Point defects in crystals that contain scandium: change in volume per atom and density of states near the Fermi level

The table below lists change in volume per atom and density of states near the Fermi level for 18 point defects in crystals that contain scandium, all calculated with r2SCAN in VASP.

```
crystal     crystal structure                      defect  change in volume (%)  DOS within 0.4 eV of the Fermi level (states/eV per atom)
ScGa2InSe6              P-3m1  As-doped, cell of 30 atoms                   0.4                                                        0.3
LiSc2Pt               Heusler   Y-doped, cell of 32 atoms                   1.4                                                        0.6
YSc2N3                  P-3m1  Al-doped, cell of 24 atoms                  −1.9                                                        0.0
Sc6FeSb2                P-62m  Ge-doped, cell of 27 atoms                  −1.5                                                        0.9
ScZr                     P3m1                       20% W                  −4.6                                                        1.3
ScN                 rock salt                     3.7% Hf                  −0.1                                                        0.1
ScTe                 P6_3/mmc                      25% Cl                  −4.7                                                        0.8
ScAuSi                  P-6m2  Ag-doped, cell of 24 atoms                   0.1                                                        0.4
ScAl3              Cu3Au type                    6.25% Ti                  −0.6                                                        0.3
Sc5Si3               P6_3/mcm  Zr-doped, cell of 32 atoms                  −0.3                                                        0.6
Sc5Ta5Ge6                  Pm                    16.7% Bi                   3.9                                                        0.6
Sc4Ge3                  I-43d                    16.7% Sn                   3.2                                                        0.5
ScOs2                P6_3/mmc  Mg-doped, cell of 36 atoms                  −0.2                                                        0.8
ScZr2InN4                 R3m  Cd-doped, cell of 32 atoms                   0.4                                                        0.2
ScInCu2               Heusler  Cd-doped, cell of 32 atoms                  −0.1                                                        0.4
ScNi2             cubic Laves  Co-doped, cell of 24 atoms                  −0.2                                                        0.8
ScB2                   P6/mmm   C-doped, cell of 24 atoms                  −1.5                                                        0.3
Sc2Al                P6_3/mmc                      25% In                   2.2                                                        1.0
```

The change in volume per atom runs from −4.7 % for ScTe with 25% Cl up to 3.9 % for Sc5Ta5Ge6 with 16.7% Bi. Sorting by density of states near the Fermi level leaves the change in volume per atom column without any clear trend.